Table of maximum atomic spin moment and gap between filled and empty levels for point defects in crystals that contain hafnium

This table covers 7 point defects in crystals that contain hafnium. For each crystal it gives maximum atomic spin moment and gap between filled and empty levels, as calculated with SCAN in VASP. The structures used here come from an earlier relaxation with PBEsol.

\begin{tabular}{lrrrr}
\hline
crystal & crystal structure & defect & max. spin moment of an atom (μB) & gap between filled and empty levels (eV) \\
\hline
HfO2 & Pca2\_1 & 12.5\% N & 0.56 & 1.39 \\
Sr2HfTiO6 & I4/m & Hf vacancy, cell of 39 atoms & 0.40 & 0.00 \\
HfTiO4 & Pmc2\_1 & Hf vacancy, cell of 23 atoms & 0.86 & 0.57 \\
Ba2HfTiO6 & Pmm2 & 16.7\% N & 0.59 & 0.00 \\
Hf3TiO8 & I-42m & F interstitial, cell of 25 atoms & 0.47 & 1.80 \\
ZrHfO4 & I4\_1md & Hf vacancy, cell of 23 atoms & 0.61 & 0.54 \\
Zr3HfO8 & Pmm2 & Nb-doped, cell of 24 atoms & 0.77 & 0.39 \\
\hline
\end{tabular}

At 0.86 μB, the Hf vacancy in HfTiO4 has the largest maximum atomic spin moment in the table. At the other end stands the Hf vacancy in Sr2HfTiO6, with 0.40 μB. Across this table, knowing the gap between filled and empty levels of a crystal says little about its maximum atomic spin moment.